The following table gives 6 crystals that contain silver together with their densities of states near the Fermi level, as obtained from RPBE calculations run in VASP 6.6.1. Keep in mind that a different method, LDA, was used to relax the crystal structures before these calculations were done. Unlike the other columns, the mean atomic mass needs no calculation of this kind, since it is fixed by the formula.

<table>
<tr><th>crystal</th><th>DOS within 0.2 eV of the Fermi level (states/eV per atom)</th><th>mean atomic mass (u)</th></tr>
<tr><td>Ti2InAg (P4mm)</td><td>0.99</td><td>79.61</td></tr>
<tr><td>Al2Cu3Ag3 (Pmm2)</td><td>0.32</td><td>71.03</td></tr>
<tr><td>In2Cu3Ag3 (Pmm2)</td><td>0.31</td><td>92.99</td></tr>
<tr><td>Cu3Ag3Pb2 (Pmm2)</td><td>0.27</td><td>116.08</td></tr>
<tr><td>Cu3Ag3Sb2 (Pmm2)</td><td>0.27</td><td>94.72</td></tr>
<tr><td>Cu3Ag3Sn2 (Pmm2)</td><td>0.25</td><td>93.96</td></tr>
</table>

Ti2InAg stands out with the highest density of states near the Fermi level in the table (0.99 states/eV per atom), while the lowest density of states near the Fermi level belongs to Cu3Ag3Sn2 (0.25 states/eV per atom). As a rule, though not without exceptions, the crystals whose density of states near the Fermi level is higher have a lower mean atomic mass. Look at Cu3Ag3Pb2 and Cu3Ag3Sn2 to see that the rule is not strict: Cu3Ag3Pb2 has a higher density of states near the Fermi level (0.27 states/eV per atom against 0.25 states/eV per atom), but a higher mean atomic mass (116.08 u against 93.96 u).